# Calculated electron affinity, ionisation energy and band gap of films with (110) faces

My calculations with r2SCAN+rVV10 in VASP 6.6.1 gave the electron affinity, ionisation energy and band gap of the 7 films with (110) faces shown in the table. Before these calculations, I had relaxed the crystal structures with r2SCAN.

| crystal | crystal structure | film | electron affinity (eV) | ionisation energy (eV) | band gap (eV) |
|---|---|---|---|---|---|
| HgS(110) | zinc blende | 16.7 Å | 5.3 | 5.75 | 0.49 |
| BP(110) | zinc blende | 9.6 Å | 5.1 | 5.80 | 0.73 |
| BiVO4(110) | I4_1/amd | 5.2 Å | 4.4 | 8.04 | 3.62 |
| HgSe(110) | zinc blende | 4.3 Å | 4.2 | 5.56 | 1.35 |
| TaC(110) | zinc blende | 6.8 Å | 4.1 | 4.39 | 0.28 |
| PbTe(110) | rock salt | 9.1 Å | 3.8 | 4.95 | 1.17 |
| AlN(110) | zinc blende | 9.3 Å | 2.8 | 5.88 | 3.11 |

As far as I can see, the ionisation energy tends to be higher where the band gap is larger, with some exceptions. I noticed at least one case that does not fit. With 1.35 eV, the band gap of HgSe(110) is larger than the 0.73 eV of BP(110), but the ionisation energy of HgSe(110) is lower, at 5.56 eV against 5.80 eV. I found the largest band gap for BiVO4(110), at 3.62 eV, while the smallest belongs to TaC(110), at 0.28 eV.